# Mean nearest-neighbour distance, formation energy and density of crystals that contain calcium from calculation

Calculations with MACE-MPA-0 in MACE provided the mean nearest-neighbour distance, formation energy and density of the 10 crystals that contain calcium listed here. Unlike the other columns, the mean atomic mass requires no calculation beyond the formula.

```
crystal        structure  mean nearest-neighbour distance (Å)  formation energy (eV/atom)  mean atomic mass (u)  density (g/cm³)
CaLiN               Pnma                                2.197                     -0.6884                  20.3             2.37
Ca3MgO4             Pmmm                                2.307                     -2.9591                  26.1             3.31
Ca4TaNbAl2O12     I4/mmm                                2.054                     -3.0882                  34.0             4.72
CaBe2Ge2          P4/nmm                                2.494                     -0.2699                  40.7             4.19
Sr3CaMg8            P3m1                                3.344                     -0.1023                  41.4             2.24
BaCaSb4O12         P-31m                                2.083                     -2.0916                  47.6             5.22
BaCaSn2O6          Fm-3m                                2.235                     -2.2687                  51.1             6.03
CaOsS3            I4/mcm                                2.488                     -0.7138                  65.3             5.71
CaCdBi4O12            Pm                                2.158                     -1.1867                  65.6             7.24
CaCdPb             P-62m                                3.122                     -0.3854                 119.9             7.04
```

In general, the formation energy is higher where the mean nearest-neighbour distance is larger. Ca3MgO4 and CaCdBi4O12 run against this tendency. The mean nearest-neighbour distance is 2.307 Å for Ca3MgO4 and 2.158 Å for CaCdBi4O12, but the formation energy of Ca3MgO4, -2.9591 eV/atom, is lower than that of CaCdBi4O12, -1.1867 eV/atom.